The table lists the transverse speed of sound, Young's modulus and Poisson's ratio of 11 crystals of space group Pmm2, as calculated with MACE-MPA-0 in MACE 0.3.16.

| crystal | transverse speed of sound (km/s) | Young's modulus (GPa) | Poisson's ratio |
|---|---|---|---|
| Zn2Cd2Te2SeS | 1.8 | 45.52 | 0.3285 |
| ZnHgSeS | 1.7 | 48.61 | 0.3433 |
| Al2GaBSb4 | 2.2 | 62.75 | 0.3181 |
| SiGe2Sn | 2.4 | 73.62 | 0.3065 |
| Sc2GaAuGe2 | 2.0 | 77.47 | 0.3551 |
| TiSnPb2O6 | 2.1 | 86.75 | 0.3019 |
| MnCo7 | 3.1 | 213.12 | 0.2545 |
| Mn2FeCo | 3.4 | 259.76 | 0.2894 |
| Co2NiRh | 3.2 | 259.88 | 0.3023 |
| TaVN2 | 3.4 | 340.32 | 0.3196 |
| VMoN2 | 4.4 | 384.72 | 0.3106 |

Where the transverse speed of sound is higher, the Young's modulus is usually higher too. Al2GaBSb4 does not follow this tendency. Compared with Sc2GaAuGe2, it has the higher transverse speed of sound (2.2 km/s against 2.0 km/s), but the lower Young's modulus (62.75 GPa against 77.47 GPa). The tendency is likewise not followed by SiGe2Sn when compared with TiSnPb2O6. With 2.4 km/s against 2.1 km/s, the transverse speed of sound of SiGe2Sn is higher, while its Young's modulus of 73.62 GPa is lower than the Young's modulus of 86.75 GPa found for TiSnPb2O6. Among the crystals listed, the Young's modulus is highest for VMoN2 at 384.72 GPa and lowest for Zn2Cd2Te2SeS at 45.52 GPa.